Calculated mean nearest-neighbour distance, density of states near the Fermi level and work function for films that contain titanium

Quantum ESPRESSO 7.5 was used with PBEsol to calculate mean nearest-neighbour distance, density of states near the Fermi level and work function. The calculations cover 11 films that contain titanium. The table below gives the results.

```
crystal          crystal structure                    film  mean nearest-neighbour distance (Å)  DOS within 0.2 eV of the Fermi level (states/eV per atom)  work function (eV)
TiTa(0001)                       –  9 Å, Ta at the surface                               2.8589                                                      1.743                5.05
TiPdGe(10-10)                P-62m                   3.8 Å                               2.5400                                                      1.309                4.67
TiNiGe2(100)                Pmn2_1                   5.8 Å                               2.4766                                                      0.794                4.52
TiGe2(100)                    Fddd                   3.8 Å                               2.5157                                                      0.674                4.06
TiVN2(110)                  P4/mmm                   8.3 Å                               2.0143                                                      0.669                3.31
TiNbN2(11-20)                P-6m2                   4.4 Å                               2.0258                                                      0.578                3.85
TiVSi4(010)                   Amm2                   6.9 Å                               2.4400                                                      0.533                4.55
TiNi4Si2Ge(100)                  –  9 Å, Ti at the surface                               2.3364                                                      0.515                3.79
Ti3Nb2N5(001)                 Immm                   7.6 Å                               2.0784                                                      0.507                3.52
Ti3CN2(001)                   Immm                   4.5 Å                               2.0652                                                      0.323                3.20
LiTiO2(001)                      –  8 Å, Ti at the surface                               1.9991                                                      0.233                2.41
```

The largest work function in the table is that of TiTa(0001), 5.05 eV. The smallest is that of LiTiO2(001), 2.41 eV. In this table, a larger work function tends to go with a larger mean nearest-neighbour distance. The tendency has exceptions. Compare TiNbN2(11-20) with Ti3Nb2N5(001). The work function is 3.85 eV for TiNbN2(11-20) and 3.52 eV for Ti3Nb2N5(001), so it is larger for TiNbN2(11-20). The mean nearest-neighbour distance is 2.0258 Å for TiNbN2(11-20) and 2.0784 Å for Ti3Nb2N5(001), which is smaller for TiNbN2(11-20). The 4 crystals that contain nitrogen have a mean work function of 3.47 eV. The other crystals have a mean work function of 4.15 eV.